# Longitudinal speed of sound, elastic constant C33 and elastic constant C11 of crystals of three elements

Listed below are the longitudinal speed of sound, elastic constant C33 and elastic constant C11 of 20 crystals of three elements, as calculated using PET-OMat-S and the UPET 0.3.1 code.

| crystal | longitudinal speed of sound (km/s) | C33 (GPa) | C11 (GPa) |
|---|---|---|---|
| CoRhRu2 (P-6m2) | 6.1 | 466.61 | 437 |
| Si5SnC6 (P3m1) | 9.9 | 477.07 | 398 |
| CoNi2Ru (R-3m) | 6.0 | 382.44 | 388 |
| Co2NiMo2 (I4/mmm) | 5.6 | 296.90 | 368 |
| Ni7RuSi4 (P-3m1) | 6.2 | 314.38 | 340 |
| Fe2Ni2Ru (I4mm) | 5.6 | 224.48 | 322 |
| Al3Co2Ir (P4/mmm) | 6.2 | 314.77 | 297 |
| Fe6RuGe (P4/mmm) | 5.0 | 172.82 | 251 |
| TiTaMo (P3m1) | 4.7 | 236.03 | 232 |
| InBi2N3 (P-3m1) | 4.5 | 222.64 | 200 |
| WMoSb2 (P-6m2) | 4.7 | 298.16 | 187 |
| TiAl2Ag (R3m) | 5.2 | 209.26 | 141 |
| HfPdBi (I4mm) | 3.0 | 97.92 | 123 |
| In4CuPd (P4/mmm) | 3.4 | 90.74 | 90 |
| Li2MgBi (P4/mmm) | 3.6 | 56.97 | 69 |
| HgCdSe2 (R3m) | 3.1 | 70.70 | 67 |
| YAuSe2 (P3m1) | 2.5 | 21.33 | 64 |
| Li18Ga5Si3 (P3m1) | 5.0 | 80.67 | 61 |
| Li4BrCl3 (R-3m) | 4.7 | 60.71 | 58 |
| Li18Si3Pb5 (P3m1) | 3.5 | 84.64 | 55 |

The highest longitudinal speed of sound in the table is that of Si5SnC6, at 9.9 km/s, whereas YAuSe2, at 2.5 km/s, has the lowest. Crystals with a higher elastic constant C33 tend to have a higher longitudinal speed of sound as well. An exception is HfPdBi: its elastic constant C33 (97.92 GPa) is higher than that of Li4BrCl3 (60.71 GPa), yet its longitudinal speed of sound (3.0 km/s) is lower than that of Li4BrCl3 (4.7 km/s). Another departure concerns InBi2N3, whose elastic constant C33 of 222.64 GPa exceeds the 80.67 GPa of Li18Ga5Si3, while its longitudinal speed of sound of 4.5 km/s is lower than the 5.0 km/s obtained for Li18Ga5Si3. Separating the 4 crystals that contain silicon from the others gives mean values of the longitudinal speed of sound of 6.2 km/s and 4.6 km/s, respectively.